### Crystals of space group F-43m that contain sulfur and their calculated mean nearest-neighbour distance, density and band gap

We computed the mean nearest-neighbour distance, density and band gap of 8 crystals of space group F-43m that contain sulfur with PBE in GPAW 26.7.0. The values are listed below. Unlike the other columns, the mean atomic mass does not come from the calculations but simply from the formula.

| crystal | mean nearest-neighbour distance (Å) | density (g/cm³) | band gap (eV) | mean atomic mass (u) |
|---|---|---|---|---|
| LiAl5S8 | 2.338 | 2.58 | 2.20 | 28 |
| Al5CuS8 | 2.324 | 2.99 | 1.36 | 32 |
| Al5AgS8 | 2.362 | 3.14 | 1.26 | 36 |
| Al5AuS8 | 2.363 | 3.70 | 1.00 | 42 |
| LiMn4CuS8 | 2.311 | 3.87 | 0.00 | 39 |
| Ni4GeS8 | 2.284 | 4.09 | 0.00 | 43 |
| CoNiRh4S8 | 2.239 | 5.67 | 0.00 | 56 |
| NiPdRh4S8 | 2.306 | 5.76 | 0.00 | 60 |

In most cases, a higher density goes together with a smaller band gap. The series Al5CuS8 1.36 eV, Al5AgS8 1.26 eV, Al5AuS8 1.00 eV differs in a single element, taken from successive rows of one group, and the band gap drops steadily along it.